The following 10 crystals of space group R3m were calculated with PET-OMAD-S. The program was UPET. The table shows their longitudinal speed of sound and elastic constant C44.

| crystal | longitudinal speed of sound (km/s) | C44 (GPa) |
|---|---|---|
| BaSrPI | 3.295 | 16.6 |
| Ge7Pb3 | 3.321 | 17.6 |
| InCdSbS | 3.664 | 16.2 |
| MgCdSe2 | 3.853 | 11.8 |
| InCdAsS | 4.008 | 17.3 |
| Zn2Cd3Se2S3 | 4.178 | 17.3 |
| InCdPS | 4.414 | 20.8 |
| ZrSiGe4N8 | 8.106 | 99.3 |
| Ti5V2C2N5 | 9.408 | 195.3 |
| B5P3N2 | 11.374 | 159.9 |

The longitudinal speed of sound and the elastic constant C44 tend to rise together. Where the longitudinal speed of sound is higher, the elastic constant C44 is mostly higher too. Compare MgCdSe2 and BaSrPI. The longitudinal speed of sound of MgCdSe2 is higher, at 3.853 km/s against 3.295 km/s. Yet its elastic constant C44 is lower: 11.8 GPa against 16.6 GPa. In the series InCdPS 4.414 km/s, InCdAsS 4.008 km/s, InCdSbS 3.664 km/s, one element is replaced by the next one down its group. With each step, the longitudinal speed of sound decreases. Among these crystals, the longitudinal speed of sound of B5P3N2 is highest, namely 11.374 km/s. That of BaSrPI is lowest, namely 3.295 km/s.